Calculations with revTPSS in VASP provide the minimum direct gap, lattice parameter a and density of the 7 crystals with the spinel structure compiled below.

| crystal | minimum direct gap (eV) | a (Å) | density (g/cm³) |
|---|---|---|---|
| Mg2SnO4 | 1.967 | 8.63 | 4.79 |
| In2CdS4 | 1.482 | 10.95 | 4.76 |
| Mg2GeO4 | 3.344 | 8.28 | 4.34 |
| La2CdS4 | 1.202 | 11.75 | 4.25 |
| Y2CdS4 | 1.230 | 11.26 | 3.89 |
| Mg2SiO4 | 4.989 | 8.10 | 3.51 |
| Sc2CdS4 | 1.061 | 10.79 | 3.49 |

A larger minimum direct gap generally goes with a smaller lattice parameter a in this set. Y2CdS4 and Sc2CdS4 run counter to this trend. The minimum direct gap is 1.230 eV for Y2CdS4 and 1.061 eV for Sc2CdS4, whereas the lattice parameter a is 11.26 Å and 10.79 Å, so that the lattice parameter a of Y2CdS4 is larger despite its larger minimum direct gap. The lattice parameter a of La2CdS4, 11.75 Å, is the largest lattice parameter a in the set. At the other end lies Mg2SiO4, with 8.10 Å.